Effective electron mass, mean nearest-neighbour distance, formation energy and density for a set of crystals that contain lead

The table lists the effective electron mass, mean nearest-neighbour distance, formation energy and density of 9 crystals that contain lead, calculated with PBE in VASP.

| crystal | structure | electron mass (mₑ) | mean nearest-neighbour distance (Å) | formation energy (eV/atom) | density (g/cm³) |
|---|---|---|---|---|---|
| Zn2Pb3SeS4 | R3m | 0.268 | 2.56 | -0.567 | 6.159 |
| LiPb2IO6 | Fm-3m | 0.878 | 2.12 | -1.006 | 8.110 |
| CdPbTe2 | R3m | 0.216 | 2.94 | -0.322 | 5.671 |
| HfSnPb2O6 | I4/m | 0.319 | 2.20 | -1.995 | 9.551 |
| Cs2Pb2I3Br3 | Pmmm | 0.187 | 3.32 | -1.250 | 4.493 |
| SrZr2PbO6 | I4mm | 0.456 | 2.16 | -2.888 | 6.423 |
| Sc2TiPbO6 | P4/mmm | 1.402 | 2.15 | -2.161 | 5.683 |
| ZrTi2Pb3O9 | P-3m1 | 0.690 | 2.11 | -2.360 | 7.895 |
| ScTaPb2O6 | Fm-3m | 0.281 | 2.19 | -2.363 | 8.859 |

Cs2Pb2I3Br3 has the largest mean nearest-neighbour distance in the table (3.32 Å), and ZrTi2Pb3O9 has the smallest mean nearest-neighbour distance (2.11 Å). Crystals with a larger mean nearest-neighbour distance tend to have a smaller effective electron mass. For Sc2TiPbO6 and ZrTi2Pb3O9 the trend does not hold: Sc2TiPbO6 has the larger mean nearest-neighbour distance (2.15 Å, 2.11 Å for ZrTi2Pb3O9), and its effective electron mass of 1.402 mₑ is larger than the 0.690 mₑ of ZrTi2Pb3O9. LiPb2IO6 and Sc2TiPbO6 have nearly equal mean nearest-neighbour distance (2.12 Å and 2.15 Å) but clearly different effective electron mass (0.878 mₑ and 1.402 mₑ).